### Films that contain lead: mean nearest-neighbour distance and surface energy

This table covers 13 films that contain lead. For each, it gives the mean nearest-neighbour distance and surface energy. We calculated them with PET-MAD-S 1.6 in UPET.

```
crystal,crystal structure,film,mean nearest-neighbour distance (Å),surface energy (J/m²)
Pb5Te2Se3(110),C2/m,8.3 Å,2.92,0.35
Mg5Pb(10-10),P-62m,9.6 Å,3.13,0.77
Pb5Te3Se2(11-20),R-3m,8.9 Å,2.96,0.27
MgPbSeS(11-20),R3m,8.1 Å,2.55,0.41
CsPbBr3(010),Pnma,4.5 Å,2.93,0.14
Pb5Te2Se2S(11-20),R3m,6.6 Å,2.81,0.48
PbS(110),rock salt,8.3 Å,2.73,0.28
CrPbO4(001),P2_1/c,6.9 Å,1.77,0.27
Sn4PbTe5(110),I4/mmm,9.7 Å,3.11,0.26
SnPbSeS(11-20),R3m,6.3 Å,2.66,0.45
ZnPbSeS(10-10),P6_3mc,10.2 Å,2.50,0.21
Pb2TeSe(11-20),R-3m,6.8 Å,2.95,0.53
Pb5SeS4(11-20),R-3m,8.6 Å,2.75,0.28
```

In this set, the surface energy does not follow the mean nearest-neighbour distance in any clear way. Mg5Pb(10-10) and Sn4PbTe5(110) match closely in mean nearest-neighbour distance (3.13 Å, 3.11 Å). Yet the surface energy of Mg5Pb(10-10) is 0.77 J/m², while that of Sn4PbTe5(110) is 0.26 J/m².